# Elastic constant C33, Young's modulus and elastic constant C13 for a set of crystals that contain gallium

For 8 crystals that contain gallium, I calculated the elastic constant C33, Young's modulus and elastic constant C13 with PET-MAD-S 1.6+D3(BJ) in UPET. The results are in the table below.

| crystal | C33 (GPa) | Young's modulus (GPa) | C13 (GPa) |
|---|---|---|---|
| Ga3In2N5 (I-4m2) | 239.2 | 213.1 | 138.42 |
| Sc2Al2GaN5 (R-3m) | 551.4 | 415.9 | 88.12 |
| GaCu2BSe4 (I-4) | 106.1 | 95.4 | 61.16 |
| Al2GaIn2P5 (R3m) | 151.1 | 100.7 | 40.34 |
| AlGa2Sb3 (I-4m2) | 76.3 | 69.7 | 39.81 |
| AlGa3In3P7 (R3m) | 151.1 | 100.6 | 39.61 |
| AlGa4P5 (R3m) | 169.2 | 123.9 | 38.35 |
| GaIn2SbP2 (P3m1) | 122.2 | 75.1 | 34.78 |

The elastic constant C33 ranges from 76.3 GPa for AlGa2Sb3 to 551.4 GPa for Sc2Al2GaN5. There is a general tendency for the Young's modulus to be higher where the elastic constant C33 is higher. This does not hold for GaIn2SbP2 and GaCu2BSe4. The elastic constant C33 of GaIn2SbP2 is higher, at 122.2 GPa against 106.1 GPa, but its Young's modulus is lower, at 75.1 GPa against 95.4 GPa.